Crystals that contain oxygen: volume per atom and band gap

Each of the 8 crystals that contain oxygen below appears with its volume per atom and band gap, computed with PBE+D3(BJ) in CP2K 2026.2.

| crystal | structure | volume per atom (Å³) | band gap (eV) |
|---|---|---|---|
| Ag2O | Pn-3m | 18.104 | 0.0 |
| CdCu2SnO4 | C2/m | 14.453 | 0.0 |
| InAg7O4 | P2/m | 18.269 | 0.2 |
| Na2In2SeO3 | Imm2 | 16.540 | 0.3 |
| SiTeO4 | Cmmm | 11.298 | 0.4 |
| In2O3 | Ia-3 | 13.591 | 0.9 |
| SiO2 | Pna2_1 | 14.441 | 5.8 |
| AlH3O3 | P2_12_12_1 | 6.674 | 5.9 |

Where the volume per atom is larger, the band gap is in most cases smaller. This does not hold for SiO2 and SiTeO4. The volume per atom of SiO2 is larger (14.441 Å³ against 11.298 Å³), while its band gap is larger (5.8 eV against 0.4 eV). Although the volume per atom of CdCu2SnO4 (14.453 Å³) is close to that of SiO2 (14.441 Å³), their band gap differs clearly, at 0.0 eV and 5.8 eV.

Band gaps calculated with PBE+D3(BJ) are usually smaller than measured ones.